Crystals that contain arsenic: band gaps

9 crystals that contain arsenic listed. Their band gaps were calculated with DD-RSH-CAM, run in VASP. Structures were relaxed beforehand with a different method, r2SCAN. Not computed: mean atomic mass. It is fixed by the formula.

\begin{tabular}{lrr}
\hline
crystal & band gap (eV) & mean atomic mass (u) \\
\hline
AlAs (wurtzite) & 2.455 & 51 \\
B4AsP3 (R3m) & 1.905 & 26 \\
Ba3As2O8 (R-3m) & 8.343 & 53 \\
Ga3AlAs4 (Amm2) & 1.655 & 67 \\
AsO2 (C2/c) & 4.216 & 36 \\
SrCa2As2 (P-3m1) & 2.373 & 64 \\
Al5InAs6 (C222) & 2.287 & 58 \\
Al2GaAsP2 (Imm2) & 2.170 & 43 \\
B5As4P (R3m) & 1.911 & 38 \\
\hline
\end{tabular}

For band gap, Ba3As2O8 is at the top with 8.343 eV and Ga3AlAs4 at the bottom with 1.655 eV. Mean atomic mass shows no clear dependence on band gap in these rows.